**Crystals of space group Pm-3: maximum zone-centre phonon frequency without LO shift, formation energy and lattice parameter a**

The following table contains calculated values of maximum zone-centre phonon frequency without LO shift, formation energy and lattice parameter a for 8 crystals of space group Pm-3. The calculations were carried out in UPET 0.3.1 with PET-MAD-S 1.6.

```
crystal  max. phonon at Γ, no LO shift (cm⁻¹)  formation energy (eV/atom)  a (Å)
Lu6CdAu                                 167.0                     -0.1908  5.825
Ta7Ir                                   225.5                     -0.2407  5.189
Nb6AlAs                                 296.1                     -0.3561  5.168
Lu6InAu                                 169.7                     -0.2672  5.829
Nb6BiSb                                 223.8                     -0.2020  5.324
Nb6AlIn                                 276.4                     -0.1395  5.259
Al7Mo                                   523.5                     -0.1262  5.008
Nb7Mo                                   236.8                      0.0272  5.238
```

In general, the lattice parameter a tends to be smaller where the maximum zone-centre phonon frequency without LO shift is higher. This is a tendency, not a strict rule. The trend does not hold everywhere. Compared with Ta7Ir, Nb6AlIn has a higher maximum zone-centre phonon frequency without LO shift (276.4 cm⁻¹ against 225.5 cm⁻¹), but its lattice parameter a is larger (5.259 Å against 5.189 Å). For Al7Mo, the maximum zone-centre phonon frequency without LO shift is highest in the table, at 523.5 cm⁻¹. For Lu6CdAu, it is lowest, at 167.0 cm⁻¹.